Computed data for crystals of space group R-3m: Young's modulus, mean nearest-neighbour distance and bulk modulus

For 10 crystals of space group R-3m, the table gives the Young's modulus, mean nearest-neighbour distance and bulk modulus as calculated with MACE-MPA-0 in MACE 0.3.16.

| crystal | Young's modulus (GPa) | mean nearest-neighbour distance (Å) | bulk modulus (GPa) |
|---|---|---|---|
| CoPt | 279 | 2.66 | 237.11 |
| Ta2Co3Ag | 189 | 2.57 | 206.62 |
| MnFeCo3Ni3 | 237 | 2.52 | 185.93 |
| Sc6InN7 | 329 | 2.26 | 185.31 |
| La4ZrHf3O14 | 222 | 2.17 | 169.75 |
| Y4GaN5 | 173 | 2.38 | 154.76 |
| Co4Ag3Pd | 151 | 2.71 | 144.92 |
| Na4Bi3SbSe8 | 48 | 2.97 | 34.28 |
| Sn8Sb4BrCl3 | 24 | 3.10 | 31.44 |
| HfSn3Se4S4 | 48 | 2.64 | 30.99 |

The crystals with a larger mean nearest-neighbour distance mostly have a lower Young's modulus. Compared with Y4GaN5, CoPt has the larger mean nearest-neighbour distance (2.66 Å against 2.38 Å), yet its Young's modulus is higher, at 279 GPa against 173 GPa.